**Zinc-doped crystals: change in volume per atom, distance to the site's neighbours and maximum gap near the Fermi level**

Below are 8 zinc-doped crystals. For each, the table gives change in volume per atom, distance to the site's neighbours and maximum gap near the Fermi level as calculated with PBE in the unnamed plane-wave code.

\begin{tabular}{lrrrrr}
\hline
crystal & crystal structure & defect & change in volume (\%) & mean distance to neighbours (Å) & max. gap near the Fermi level (eV) \\
\hline
MnAlO3 & P-1 & Zn-doped, cell of 30 atoms & -1.09 & 2.0840 & 0.81 \\
AlInP2 & R3m & Zn-doped, cell of 52 atoms & -1.09 & 2.3823 & 1.36 \\
Y3In2N5 & R-3m & Zn-doped, cell of 30 atoms & -0.83 & 2.4002 & 1.61 \\
Al2GaInAsP3 & Cm & Zn-doped, cell of 48 atoms & -0.12 & 2.4043 & 1.16 \\
Al2In2AsP3 & Pmm2 & Zn-doped, cell of 32 atoms & -0.06 & 2.4200 & 1.20 \\
Al2In5AsP6 & Imm2 & Zn-doped, cell of 28 atoms & -0.09 & 2.4328 & 0.73 \\
In6AsP5 & C222 & Zn-doped, cell of 24 atoms & -2.16 & 2.4408 & 0.36 \\
Ca2Mg4AsN3 & Cm & Zn-doped, cell of 30 atoms & 1.39 & 2.4756 & 0.35 \\
\hline
\end{tabular}

Maximum gap near the Fermi level ranges from 0.35 eV for Zn-doped Ca2Mg4AsN3 to 1.61 eV for Zn-doped Y3In2N5. Maximum gap near the Fermi level and distance to the site's neighbours tend to move in opposite directions. Where the maximum gap near the Fermi level is larger, the distance to the site's neighbours is mostly smaller. Compare Zn-doped Y3In2N5 with Zn-doped MnAlO3. Zn-doped Y3In2N5 has the larger maximum gap near the Fermi level (1.61 eV against 0.81 eV), but its distance to the site's neighbours is larger (2.4002 Å against 2.0840 Å).